The table lists the Debye temperature, Poisson's ratio, density and volume per atom of 14 crystals that contain nitrogen, calculated with MACE-MPA-0 in MACE 0.3.16.

```
crystal      structure  elastic Debye temperature (K)  Poisson's ratio  density (g/cm³)  volume per atom (Å³)
In6As5N           P31m                          229.8           0.3216              5.6                  26.7
Ca2CdC3N6         C2/m                          384.5           0.3599              3.0                  14.6
Hf5InN6           C2/m                          406.3           0.3262             12.7                  11.9
Al2Ga4P3N3          Cm                          427.5           0.2997              4.1                  15.6
Ta3V2N5           Amm2                          522.4           0.3189             11.7                  10.1
HfTiN2          P4/nmm                          561.8           0.2777              9.8                  10.8
NbCrWN3           P3m1                          576.2           0.3155             10.4                   9.9
Zr4Cr3N7          C2/m                          592.8           0.2914              6.8                  10.7
LuY3Si6N8O6         Cm                          638.0           0.2678              4.8                  11.9
TaNb4N5          P-6m2                          645.5           0.3116              9.5                  10.9
Al2B4P5N          C222                          650.3           0.2848              2.8                  13.0
TiNbN2           Fd-3m                          663.0           0.3064              6.9                  10.2
YSc4GaN6          P2/c                          683.7           0.2397              4.9                  11.8
YScN2         I4_1/amd                          702.5           0.2193              5.1                  13.2
```

In the table, YScN2 has the lowest Poisson's ratio, 0.2193, and Ca2CdC3N6 the highest, 0.3599. Where the Debye temperature is higher, the Poisson's ratio is usually lower. TaNb4N5 and HfTiN2 do not follow this: TaNb4N5 has the higher Debye temperature (645.5 K against 561.8 K), but its Poisson's ratio is higher (0.3116 against 0.2777). The 3 crystals that contain yttrium have a mean Poisson's ratio of 0.2423. For the others, the mean is 0.3103.